Crystals that contain tellurium: computed density and Young's modulus

We calculate the density and Young's modulus of 9 crystals that contain tellurium with GFN1-xTB, using tblite, and collect the results in the table below. The mean atomic mass does not come from the calculations. It follows from the formula.

| crystal | structure | mean atomic mass (u) | density (g/cm³) | Young's modulus (GPa) |
|---|---|---|---|---|
| W2Mo2TeS7 | P3m1 | 76 | 7.3 | 92.55 |
| ZnPb3Te3Se | P4/mmm | 144 | 8.5 | 97.76 |
| Be4CdTe5 | I-4m2 | 79 | 5.5 | 103.59 |
| BeTe | NiAs type | 68 | 6.4 | 143.25 |
| BeTe | wurtzite | 68 | 5.3 | 144.85 |
| BeTe | zinc blende | 68 | 5.3 | 145.19 |
| Be6Te5Se | Cm | 64 | 5.2 | 145.22 |
| Be4Te3Se | P-4m2 | 62 | 5.1 | 145.42 |
| Be6TeSe5 | Cm | 48 | 4.5 | 158.64 |

The table shows a tendency for the Young's modulus to decrease as the density increases. A comparison of ZnPb3Te3Se and W2Mo2TeS7 runs against this tendency. ZnPb3Te3Se has the higher density of the two (8.5 g/cm³ against 7.3 g/cm³), while its Young's modulus (97.76 GPa) is higher than that of W2Mo2TeS7 (92.55 GPa).